For 8 crystals that contain selenium we have calculated the formation energy, Young's modulus and Poisson's ratio with SevenNet-0, using SevenNet, and the results are collected in the following table.

| crystal | formation energy (eV/atom) | Young's modulus (GPa) | Poisson's ratio |
|---|---|---|---|
| Co4Se3S5 (R3) | -0.30 | 129.8 | 0.2996 |
| Co4Se5S3 (R3) | -0.29 | 123.2 | 0.3109 |
| Ge2SeS (R-3m) | -0.17 | 81.9 | 0.2617 |
| Mg3ZnCd2Se3S3 (P31m) | -1.01 | 47.3 | 0.3393 |
| LiAlSe2 (R3m) | -1.00 | 40.0 | 0.2926 |
| Zn2Cd2TeSe3 (P3m1) | -0.61 | 38.5 | 0.3572 |
| SnPb2SeS2 (Cm) | -0.51 | 33.2 | 0.3679 |
| CuAgHgSnSe4 (Aem2) | -0.23 | 22.4 | 0.4151 |

The Poisson's ratio ranges from 0.2617 for Ge2SeS up to 0.4151 for CuAgHgSnSe4. The table suggests that the Poisson's ratio generally runs against the Young's modulus: crystals whose Young's modulus is higher mostly have a Poisson's ratio that is lower. The tendency does not hold for Co4Se3S5 and Ge2SeS. With a higher Young's modulus (129.8 GPa against 81.9 GPa), Co4Se3S5 still has a higher Poisson's ratio (0.2996 against 0.2617).